For 11 crystals of the CsCl type, I calculated density of states near the Fermi level, Fermi velocity, density and lattice parameter a with PBEsol in Quantum ESPRESSO 7.5, and the table collects them.

\begin{tabular}{lrrrr}
\hline
crystal & DOS within 0.2 eV of the Fermi level (states/eV per atom) & mean Fermi velocity (×10⁵ m/s) & density (g/cm³) & a (Å) \\
\hline
CoPd & 1.635 & 2.39 & 10.63 & 2.9562 \\
MnPb & 1.182 & 3.67 & 10.56 & 3.4541 \\
YAs & 0.590 & 3.69 & 6.19 & 3.5286 \\
ZrPd & 1.134 & 5.00 & 9.07 & 3.3079 \\
VRe & 0.482 & 5.19 & 14.52 & 3.0045 \\
ZrRh & 0.927 & 5.62 & 9.36 & 3.2530 \\
SrCd & 0.700 & 5.70 & 5.29 & 3.9756 \\
BaCd & 0.723 & 6.28 & 5.80 & 4.1515 \\
ZnPd & 0.421 & 6.63 & 10.43 & 3.0130 \\
CaCd & 0.636 & 7.10 & 4.73 & 3.7694 \\
AlAg & 0.453 & 8.52 & 6.94 & 3.1829 \\
\hline
\end{tabular}

Crystals with a higher density of states near the Fermi level mostly have a lower Fermi velocity, though not in every case. Compare ZrRh with YAs: ZrRh has the higher density of states near the Fermi level, 0.927 states/eV per atom against 0.590 states/eV per atom, while its Fermi velocity of 5.62 ×10⁵ m/s is higher than the 3.69 ×10⁵ m/s of YAs. No consistent rise or fall of Fermi velocity appears down the group: CaCd 7.10 ×10⁵ m/s, SrCd 5.70 ×10⁵ m/s, BaCd 6.28 ×10⁵ m/s.